What follows is a table of 10 point defects in crystals that contain selenium, each given with its maximum gap near the Fermi level, maximum shift of a host atom and defect formation energy. None of these figures was measured: they come from calculations with PBE+D3(BJ), carried out in VASP.

```
crystal	crystal structure	defect	max. gap near the Fermi level (eV)	max. shift of a host atom (Å)	defect formation energy (eV)
Al2SeS	R3m	Se-on-S antisite, cell of 28 atoms	1.234	0.07	0.5
Al4Te2SeS	P3m1	Se-on-S antisite, cell of 32 atoms	0.828	0.06	0.3
Mo4Se3S5	Cm	Se-on-S antisite (site 4 of 5), cell of 24 atoms	0.726	0.03	0.5
Sn3SeS5	P3m1	S-on-Sn antisite (site 1 of 3), cell of 36 atoms	0.708	0.34	2.8
WSe2	P6_3/mmc	Se vacancy, −3% biaxial strain in the (0001) plane, cell of 23 atoms	0.630	0.10	2.7
W2Mo2Se5S3	Pm	Cu interstitial, cell of 25 atoms	0.592	0.17	1.6
Sb2Se3	Pnma	Se vacancy (1-fold site), cell of 39 atoms	0.578	0.36	1.3
ZrHf2SeS5	P3m1	Zr-on-Hf antisite (next to 6 S), cell of 36 atoms	0.355	0.02	0.1
W2TeSe3	P3m1	Te-on-W antisite (next to 6 Se), cell of 24 atoms	0.289	0.21	4.7
WMoSe4	P-6m2	Mo vacancy, −1.2% biaxial strain in the (0001) plane, cell of 23 atoms	0.279	0.08	5.2
```

As a rule, though not without exceptions, the defect formation energy rises with the maximum shift of a host atom. One departure from the rule concerns the Se vacancy in Sb2Se3 and the Mo vacancy in WMoSe4. Although the Se vacancy in Sb2Se3 has the larger maximum shift of a host atom (0.36 Å, compared with 0.08 Å), its defect formation energy of 1.3 eV is lower than the 5.2 eV of the Mo vacancy in WMoSe4.